For 9 point defects in crystals that contain oxygen, we calculated the maximum atomic spin moment and maximum gap near the Fermi level with HSEsol, using the unnamed plane-wave code. The results are collected in the table below. The calculations start from structures that had been relaxed with PBE.

\begin{tabular}{lrrrr}
\hline
crystal & crystal structure & defect & max. spin moment of an atom (μB) & max. gap near the Fermi level (eV) \\
\hline
SnSO & P2\_13 & N-doped, cell of 48 atoms & 0.7 & 0.490 \\
ScAl2InO6 & R3 & Al vacancy (site 2 of 2), cell of 39 atoms & 0.5 & 3.614 \\
HfZnFe2O6 & R3 & Zn vacancy, cell of 39 atoms & 4.0 & 1.731 \\
Na2FeO4 & Cmcm & O vacancy (4-fold site), cell of 27 atoms & 1.6 & 2.018 \\
TaNbO5 & P2\_1/m & P-doped, cell of 28 atoms & 0.4 & 1.753 \\
In4AsPO10 & P1 & In vacancy (site 4 of 4), cell of 31 atoms & 0.1 & 0.753 \\
ScGaO3 & Cm & Cu interstitial, cell of 31 atoms & 0.2 & 1.396 \\
SiO2 & I-42d & N-doped, cell of 24 atoms & 0.5 & 3.573 \\
Y2O3 & C2/m & P-doped, cell of 30 atoms & 0.5 & 2.532 \\
\hline
\end{tabular}

Within this table, the maximum atomic spin moment and the maximum gap near the Fermi level show no clear relation. The largest maximum atomic spin moment in the table belongs to the Zn vacancy in HfZnFe2O6 (4.0 μB), and the smallest to the In vacancy in In4AsPO10 (0.1 μB).